The table listed the Fermi velocity and density of states near the Fermi level of 10 crystals of two elements, calculated with PW91 in FLEUR. Structural relaxation had been carried out earlier with a different method, PBEsol.

| crystal | mean Fermi velocity (×10⁵ m/s) | DOS within 0.2 eV of the Fermi level (states/eV per atom) |
|---|---|---|
| VAl3 (I4/mmm) | 2.145 | 0.196 |
| ScGe (Cmcm) | 4.325 | 0.510 |
| NbH2 (fluorite) | 5.506 | 0.325 |
| HfN (zinc blende) | 7.426 | 0.319 |
| RhTe2 (CdI2 type) | 6.488 | 0.532 |
| WGe2 (I4/mmm) | 4.612 | 0.279 |
| MnFe2 (CdI2 type) | 2.932 | 1.639 |
| ZnAl2 (CdI2 type) | 13.202 | 0.337 |
| ScC (rock salt) | 5.766 | 0.688 |
| VH2 (fluorite) | 3.490 | 0.463 |

Of the crystals listed, ZnAl2 had the highest Fermi velocity, 13.202 ×10⁵ m/s, and VAl3 had the lowest Fermi velocity, 2.145 ×10⁵ m/s. No clear relation between the density of states near the Fermi level and the Fermi velocity appeared in this table.